**Fermi velocity and density of states near the Fermi level across crystals that contain niobium**

The table lists Fermi velocity and density of states near the Fermi level for 16 crystals that contain niobium, calculated with LDA in Quantum ESPRESSO. Geometry came from a prior r2SCAN relaxation. Unlike the other columns, mean atomic mass is fixed by the formula.

<table>
<tr><th>crystal</th><th>structure</th><th>mean Fermi velocity (×10⁵ m/s)</th><th>mean atomic mass (u)</th><th>DOS within 0.2 eV of the Fermi level (states/eV per atom)</th></tr>
<tr><td>Nb2W</td><td>I4/mmm</td><td>5.284</td><td>123.22</td><td>0.963</td></tr>
<tr><td>NbAlNiRu</td><td>P4mm</td><td>3.242</td><td>69.91</td><td>0.882</td></tr>
<tr><td>NbS</td><td>NiAs type</td><td>5.271</td><td>62.48</td><td>0.681</td></tr>
<tr><td>NbMoN2</td><td>R-3m</td><td>5.242</td><td>54.22</td><td>0.680</td></tr>
<tr><td>NbAlRhRu</td><td>P4mm</td><td>4.046</td><td>80.97</td><td>0.657</td></tr>
<tr><td>TaNbCN</td><td>Pmm2</td><td>3.645</td><td>74.97</td><td>0.540</td></tr>
<tr><td>YNbCoAu</td><td>Amm2</td><td>3.425</td><td>109.43</td><td>0.535</td></tr>
<tr><td>Nb2CN</td><td>P4/mmm</td><td>7.660</td><td>52.96</td><td>0.449</td></tr>
<tr><td>TiNbB2</td><td>Amm2</td><td>4.285</td><td>40.60</td><td>0.413</td></tr>
<tr><td>NbMoN2</td><td>P-3m1</td><td>5.971</td><td>54.22</td><td>0.400</td></tr>
<tr><td>Nb2AlC</td><td>R3m</td><td>4.851</td><td>56.20</td><td>0.392</td></tr>
<tr><td>TaNbC2</td><td>P4/mmm</td><td>8.467</td><td>74.47</td><td>0.342</td></tr>
<tr><td>NbGe2</td><td>I4/mmm</td><td>6.753</td><td>79.39</td><td>0.320</td></tr>
<tr><td>NbN</td><td>NiAs type</td><td>4.094</td><td>53.46</td><td>0.320</td></tr>
<tr><td>NbCoAgRh</td><td>Pmmm</td><td>3.788</td><td>90.65</td><td>0.242</td></tr>
<tr><td>Nb2AsP</td><td>Imm2</td><td>3.066</td><td>72.93</td><td>0.184</td></tr>
</table>

At the top of the Fermi velocity range is TaNbC2 with 8.467 ×10⁵ m/s. At the bottom is Nb2AsP with 3.066 ×10⁵ m/s. In this set, mean atomic mass does not follow Fermi velocity in any clear way. Averaged over the 4 crystals that contain carbon, Fermi velocity is 6.156 ×10⁵ m/s. Over the remaining crystals it is 4.539 ×10⁵ m/s. Not all of these crystals are known to be makeable. Some are purely hypothetical, and these calculations cannot tell which can be made.